I ran LDA calculations in VASP 6.6.1 for 7 crystals of three elements, and the table gives the densities of states near the Fermi level that came out of them. The crystal structures used here had already been relaxed with PBEsol. The mean atomic mass is given by the formula and does not depend on the calculations.

```json
[
  {"crystal": "HfNbB2 (Pmn2_1)", "mean atomic mass (u)": 73.25, "DOS within 0.2 eV of the Fermi level (states/eV per atom)": 0.35},
  {"crystal": "Fe2TeSe (Pmmn)", "mean atomic mass (u)": 79.57, "DOS within 0.2 eV of the Fermi level (states/eV per atom)": 1.00},
  {"crystal": "Ni2SiGe (Pmc2_1)", "mean atomic mass (u)": 54.53, "DOS within 0.2 eV of the Fermi level (states/eV per atom)": 0.28},
  {"crystal": "FeCO3 (R-3c)", "mean atomic mass (u)": 23.17, "DOS within 0.2 eV of the Fermi level (states/eV per atom)": 1.02},
  {"crystal": "BaZrIn6 (P4/mmm)", "mean atomic mass (u)": 114.68, "DOS within 0.2 eV of the Fermi level (states/eV per atom)": 0.49},
  {"crystal": "NbVGa6 (C2/m)", "mean atomic mass (u)": 70.27, "DOS within 0.2 eV of the Fermi level (states/eV per atom)": 0.24},
  {"crystal": "CoAuSi2 (Pmn2_1)", "mean atomic mass (u)": 78.02, "DOS within 0.2 eV of the Fermi level (states/eV per atom)": 0.33}
]
```

As far as this table goes, the density of states near the Fermi level does not follow the mean atomic mass in any recognisable way. The density of states near the Fermi level ranges from 0.24 states/eV per atom for NbVGa6 to 1.02 states/eV per atom for FeCO3.